Below are 9 crystals of space group Im-3m. For each, the effective electron mass, mean nearest-neighbour distance and density were calculated with PBEsol, using VASP. Such calculations do not settle whether these crystals can all be made. Some have only been described on paper.

```
crystal       electron mass (mₑ)  mean nearest-neighbour distance (Å)  density (g/cm³)
K4I3Cl                     0.309                                 3.58             3.36
Cs4SnPb3Br12               0.170                                 3.15             4.64
Cs4CaPb3Br12               0.273                                 3.13             4.52
Cs4Cd3PbBr12               0.476                                 2.98             4.87
Ba4Zr3HfO12                0.472                                 2.26             6.78
La3Al4BiO12                1.108                                 2.04             7.19
La3ScAl4O12                0.811                                 2.02             6.08
LaSc3Al4O12                0.645                                 1.97             4.89
YAl3F12                    0.579                                 1.81             2.98
```

Of all entries, K4I3Cl has the largest mean nearest-neighbour distance (3.58 Å). At the other end stands YAl3F12, with 1.81 Å. Crystals with a larger effective electron mass tend to have a smaller mean nearest-neighbour distance. The rule is not strict. La3Al4BiO12 is an exception. Its effective electron mass is larger than that of YAl3F12 (1.108 mₑ against 0.579 mₑ). Yet its mean nearest-neighbour distance, 2.04 Å, is larger than that of YAl3F12, 1.81 Å.